Table of band gaps for crystals of four elements

The workflow computed band gaps for 10 crystals of four elements. It used mBEEF as the method and VASP 6.6.1 as the program. The results are collected in the following table. Structure relaxation was done in a separate step with HSE06. Unlike the other values, the mean atomic mass requires no calculation. The formula determines it.

| crystal | structure | mean atomic mass (u) | band gap (eV) |
|---|---|---|---|
| CuCSN | P6_3mc | 30.41 | 2.6 |
| La2MnCdO6 | R3 | 54.12 | 2.7 |
| Y2Cu3BiO6 | C2/m | 56.12 | 2.7 |
| GaInAg2O4 | P2/m | 58.03 | 0.7 |
| Zn2Cd2SeS3 | R3m | 66.34 | 1.9 |
| ZnSnAsP | P-4 | 72.50 | 0.7 |
| MgGeSbAs | I2_12_12_1 | 73.40 | 0.8 |
| MgAg2GeTe4 | I-42m | 102.88 | 0.4 |
| ZnHg2PbSe4 | R3m | 123.71 | 0.4 |
| ZnHg2PbTe4 | R3m | 148.02 | 0.3 |

Sorting by band gap gives a rough picture of the mean atomic mass. Crystals with a larger band gap mostly have a lower mean atomic mass. The tendency does not hold for every pair. For Y2Cu3BiO6, the band gap is larger than for CuCSN (2.7 eV and 2.6 eV), but the mean atomic mass is higher (56.12 u and 30.41 u). Consider the 3 crystals that contain oxygen. Their band gap averages 2.0 eV. The remaining crystals average 1.0 eV.